# Calculated Debye temperature and Drude plasma energy of crystals that contain hafnium

For 8 crystals that contain hafnium I calculated the Debye temperature and Drude plasma energy with PBEsol, using Quantum ESPRESSO, and the following table sets out the results.

| crystal | structure | elastic Debye temperature (K) | Drude plasma energy (eV) |
|---|---|---|---|
| HfN | rock salt | 514 | 9.368 |
| HfMoN | P3m1 | 458 | 4.579 |
| ZrHfCN | P4/mmm | 626 | 6.264 |
| HfTaC2 | P-3m1 | 512 | 4.997 |
| HfRu | CsCl type | 356 | 4.432 |
| HfB2 | P6/mmm | 726 | 4.738 |
| HfNbC2 | P-3m1 | 564 | 4.641 |
| Hf2Au | I4/mmm | 247 | 3.740 |

If I compare two crystals from the table, the one with the higher Drude plasma energy more often than not has the higher Debye temperature. Not every pair fits. For HfN and HfB2 the Drude plasma energy is 9.368 eV and 4.738 eV, the Debye temperature 514 K and 726 K, so HfN has the lower Debye temperature in spite of its higher Drude plasma energy. Likewise, HfTaC2 has a higher Drude plasma energy than HfNbC2, at 4.997 eV compared with 4.641 eV, while its Debye temperature, 512 K, is lower than that of HfNbC2, which is 564 K. Of the crystals in the table, HfB2 has the highest Debye temperature (726 K) and Hf2Au the lowest (247 K).